Calculated band gap and effective hole mass for crystals of space group C2/m

I calculated the band gap and effective hole mass of 6 crystals of space group C2/m with rev-vdW-DF2 in VASP 6.6.1, and the results are in the table below. The structures used here come from an earlier relaxation with PBE+D3(BJ), not with the method used for these values.

| crystal | band gap (eV) | hole mass (mₑ) |
|---|---|---|
| InS | 0.67 | 0.31 |
| Li2As3 | 0.50 | 0.54 |
| Li2P3 | 0.80 | 0.78 |
| MoSeS | 0.71 | 0.83 |
| WTeS | 0.69 | 1.03 |
| AlAgCl4 | 2.85 | 3.02 |

The band gap ranges from 0.50 eV for Li2As3 to 2.85 eV for AlAgCl4. Looking down the columns, the crystals with the larger effective hole mass usually also have the larger band gap. This does not hold for WTeS and Li2P3. Although WTeS has a larger effective hole mass, 1.03 mₑ against 0.78 mₑ, its band gap of 0.69 eV is smaller than the 0.80 eV of Li2P3.